### Table of change in volume per atom and distance to the site's neighbours: point defects in crystals that contain lithium

This memo covers 8 point defects in crystals that contain lithium. Their change in volume per atom and distance to the site's neighbours were calculated with MACE 0.3.16 using MACE-MPA-0, and the results are tabulated below.

```
crystal	crystal structure	defect	change in volume (%)	mean distance to neighbours (Å)
Li2ZnCdP2	R3m	25% Bi	3.049	2.99
LiIn2Ru	Heusler	Ge-doped, cell of 32 atoms	-0.667	2.63
Li4NF	I4_1/a	O-doped, cell of 48 atoms	-0.201	2.09
LiBr	rock salt	6.25% Mn	-0.676	2.71
Ba2LiOsO6	Fm-3m	16.7% S	15.407	2.40
LiFeAs	P4/nmm	12.5% Ga	0.560	2.73
NaLiTa2O6	R3	K-doped, cell of 40 atoms	2.494	2.63
LiTaO3	R3c	Cu-doped, cell of 70 atoms	0.580	2.42
```

The largest change in volume per atom belongs to Ba2LiOsO6 with 16.7% S (15.407 %) and the smallest to LiBr with 6.25% Mn (-0.676 %). In this table there is no clear relationship between change in volume per atom and distance to the site's neighbours. Averaged over the 3 crystals that contain oxygen, the change in volume per atom is 6.160 %. For the others the mean is 0.413 %.